Values of mean nearest-neighbour distance and effective hole mass for crystals of four elements

For 6 crystals of four elements, the table gives the mean nearest-neighbour distance and effective hole mass as calculated with PBE+D4 in CP2K.

| crystal | structure | mean nearest-neighbour distance (Å) | hole mass (mₑ) |
|---|---|---|---|
| Ba6Bi2PN | P-3m1 | 3.0203 | 0.1 |
| Al3InSb2As2 | Amm2 | 2.5605 | 0.1 |
| ZnCd3Te2Se2 | Cmm2 | 2.6046 | 0.1 |
| AlGa2As2P | I-4m2 | 2.4122 | 0.2 |
| Al5In2Sb5P2 | Cm | 2.5486 | 0.3 |
| CuPH2O2 | C2/m | 1.5741 | 3.8 |

Crystals with a larger mean nearest-neighbour distance tend to have a smaller effective hole mass. An exception is Al5In2Sb5P2: its mean nearest-neighbour distance is larger than that of AlGa2As2P (2.5486 Å against 2.4122 Å), yet its effective hole mass is larger (0.3 mₑ against 0.2 mₑ).